### The effective hole mass, volume per atom, effective electron mass and density of crystals of space group I4/mmm

The calculations cover 7 crystals of space group I4/mmm. They were run with PBEsol in VASP. The table collects the resulting effective hole mass, volume per atom, effective electron mass and density.

| crystal | hole mass (mₑ) | volume per atom (Å³) | electron mass (mₑ) | density (g/cm³) |
|---|---|---|---|---|
| Li3SbO4 | 1.216 | 9.2 | 0.6 | 4.674 |
| Sr3Zr2O7 | 1.367 | 14.8 | 0.5 | 5.215 |
| Ba3In2O5F2 | 0.787 | 16.5 | 0.3 | 6.382 |
| K2HgF4 | 0.845 | 19.5 | 0.7 | 4.309 |
| Ca5S4O | 0.524 | 20.9 | 0.4 | 2.742 |
| Cs2SiCl2F4 | 2.029 | 22.4 | 0.5 | 3.631 |
| Sr2Ca2As2O | 0.388 | 25.2 | 0.3 | 3.972 |

The largest volume per atom in the table is that of Sr2Ca2As2O. The smallest is that of Li3SbO4. A larger volume per atom usually means a lower density in this table. The link is a tendency, not an exact one. One exception is Ba3In2O5F2 against Li3SbO4. Ba3In2O5F2 has the larger volume per atom (16.5 Å³ against 9.2 Å³). Yet its density is higher: 6.382 g/cm³ against 4.674 g/cm³. The denser crystal here is Ba3In2O5F2. This holds although its volume per atom is larger. Its mean atomic mass is 63.30 u. For Li3SbO4, the mean atomic mass is only 25.82 u. Heavier atoms more than make up for the extra volume. We see the same break with Sr2Ca2As2O and Ca5S4O. For Sr2Ca2As2O, the volume per atom is 25.2 Å³. For Ca5S4O, it is 20.9 Å³. So Sr2Ca2As2O has the larger volume per atom of the two. Still, its density is higher: 3.972 g/cm³ for Sr2Ca2As2O and 2.742 g/cm³ for Ca5S4O. Density is mean atomic mass divided by volume per atom. Sr2Ca2As2O has the larger volume per atom. But its mean atomic mass is 60.18 u, compared with 34.46 u for Ca5S4O. That heavier mass makes Sr2Ca2As2O the denser crystal.